Here we have 7 crystals of the Cu3Au type. Their density and lattice parameter a were computed with PBE, using VASP. The mean atomic mass column is not a result of the calculations but follows from the formula.

| crystal | density (g/cm³) | mean atomic mass (u) | a (Å) |
|---|---|---|---|
| Tl3Pd | 11.83 | 179.9 | 4.657 |
| CaTa3 | 11.74 | 145.7 | 4.352 |
| Cs3In | 3.02 | 128.4 | 6.560 |
| TiZn3 | 6.72 | 61.0 | 3.921 |
| LiSc3 | 2.52 | 35.5 | 4.538 |
| BeS3 | 2.92 | 26.3 | 3.927 |
| Be3Ga | 3.80 | 24.2 | 3.483 |

The lattice parameter a runs from 3.483 Å for Be3Ga up to 6.560 Å for Cs3In. The mean atomic mass and the lattice parameter a move in the same direction for most of these crystals, with a higher mean atomic mass generally meaning a larger lattice parameter a. The tendency does not hold for Tl3Pd and Cs3In. The mean atomic mass is 179.9 u for Tl3Pd and 128.4 u for Cs3In, while the lattice parameter a is 4.657 Å and 6.560 Å respectively, so the lattice parameter a of Tl3Pd is smaller.